We take 13 crystals of space group P-3m1 and compare their phonon-limited resistivity at 300 K, electron–phonon coupling constant and mean nearest-neighbour distance, calculated with r2SCAN using the unnamed plane-wave code.

| crystal | resistivity from phonons at 300 K (μΩ cm) | electron–phonon coupling λ | mean nearest-neighbour distance (Å) |
|---|---|---|---|
| HfV2C3 | 84.25 | 1.05 | 2.136 |
| HfTi2N3 | 23.91 | 0.79 | 2.159 |
| HfNb2C3 | 28.57 | 0.69 | 2.257 |
| ZrTa2C3 | 20.90 | 0.69 | 2.252 |
| TaNbC2 | 30.87 | 0.63 | 2.270 |
| Ti2VC3 | 33.92 | 0.53 | 2.122 |
| Y3Mg2Zn | 52.38 | 0.51 | 3.191 |
| TiPdTe4 | 83.32 | 0.33 | 2.739 |
| Y3Sb2S | 39.92 | 0.32 | 2.968 |
| La3Sb2S | 47.57 | 0.29 | 3.143 |
| Hf3C2N | 10.23 | 0.29 | 2.281 |
| AlCo2Ge2 | 13.91 | 0.22 | 2.375 |
| Al3Ni2 | 4.96 | 0.13 | 2.421 |

Y3Mg2Zn has the largest mean nearest-neighbour distance in the table, 3.191 Å, while Ti2VC3 has the smallest, 2.122 Å. Mean nearest-neighbour distance and electron–phonon coupling constant roughly move against each other: where the mean nearest-neighbour distance is larger, the electron–phonon coupling constant is mostly smaller. Take Y3Mg2Zn and AlCo2Ge2: the mean nearest-neighbour distance is larger for Y3Mg2Zn (3.191 Å against 2.375 Å), but the electron–phonon coupling constant is larger (0.51 against 0.22). HfNb2C3 and Hf3C2N have nearly the same mean nearest-neighbour distance, 2.257 Å and 2.281 Å, but clearly different electron–phonon coupling constants, 0.69 and 0.29.